Listed here are 9 crystals of space group Immm that contain oxygen with their density, mean nearest-neighbour distance and formation energy. The values were calculated with SevenNet-l3i5, using SevenNet. The column of mean atomic mass is fixed by the formula of each crystal and is not a computed result.

<table>
<tr><th>crystal</th><th>density (g/cm³)</th><th>mean nearest-neighbour distance (Å)</th><th>formation energy (eV/atom)</th><th>mean atomic mass (u)</th></tr>
<tr><td>Hf3TiO8</td><td>8.061</td><td>2.03</td><td>-3.3873</td><td>59.3</td></tr>
<tr><td>Hf2TiO6</td><td>8.883</td><td>2.14</td><td>-3.2133</td><td>55.6</td></tr>
<tr><td>HfTi3O8</td><td>5.560</td><td>1.97</td><td>-3.1296</td><td>37.5</td></tr>
<tr><td>Hf2SnO6</td><td>9.531</td><td>2.20</td><td>-2.7583</td><td>63.5</td></tr>
<tr><td>HfSi3O8</td><td>5.869</td><td>1.82</td><td>-2.6853</td><td>32.6</td></tr>
<tr><td>Si3GeO8</td><td>4.694</td><td>1.79</td><td>-2.3451</td><td>23.7</td></tr>
<tr><td>Si6GeSnO16</td><td>4.876</td><td>1.80</td><td>-2.2948</td><td>25.7</td></tr>
<tr><td>Mg2ZnO3</td><td>4.556</td><td>2.13</td><td>-2.2383</td><td>27.0</td></tr>
<tr><td>Li2CuO2</td><td>3.583</td><td>1.97</td><td>-1.3789</td><td>21.9</td></tr>
</table>

As a rule, though not without exceptions, the crystals whose mean atomic mass is higher also have the larger mean nearest-neighbour distance. The tendency does not hold for HfTi3O8 and Mg2ZnO3. With a mean atomic mass of 37.5 u, HfTi3O8 exceeds Mg2ZnO3 (27.0 u), while its mean nearest-neighbour distance of 1.97 Å is smaller than the 2.13 Å of Mg2ZnO3.